For 8 crystals of two elements, effective hole mass and band gap were computed using LDA in GPAW 26.7.0, and the results are collected below. The crystal structures were relaxed beforehand with r2SCAN.

| crystal | structure | hole mass (mₑ) | band gap (eV) |
|---|---|---|---|
| SiGe2 | Imma | 0.1 | 0.34 |
| Ga3Ru | P4_2/mnm | 0.3 | 0.35 |
| Ga3Os | P4_2/mnm | 0.3 | 0.65 |
| Nb2O5 | Pbam | 4.0 | 2.56 |
| TiO2 | Pbcn | 1.5 | 2.60 |
| Ge7C5 | R3 | 0.3 | 0.48 |
| CeO2 | fluorite | 1.4 | 1.86 |
| SnC7 | P-43m | 0.4 | 1.51 |

Crystals with a larger effective hole mass mostly have a larger band gap as well, though not in every case. Not every pair fits. Nb2O5 has 4.0 mₑ for the effective hole mass and TiO2 has 1.5 mₑ, but the band gap of Nb2O5 (2.56 eV) is smaller than that of TiO2 (2.60 eV).

Band gaps from LDA tend to be smaller than measured.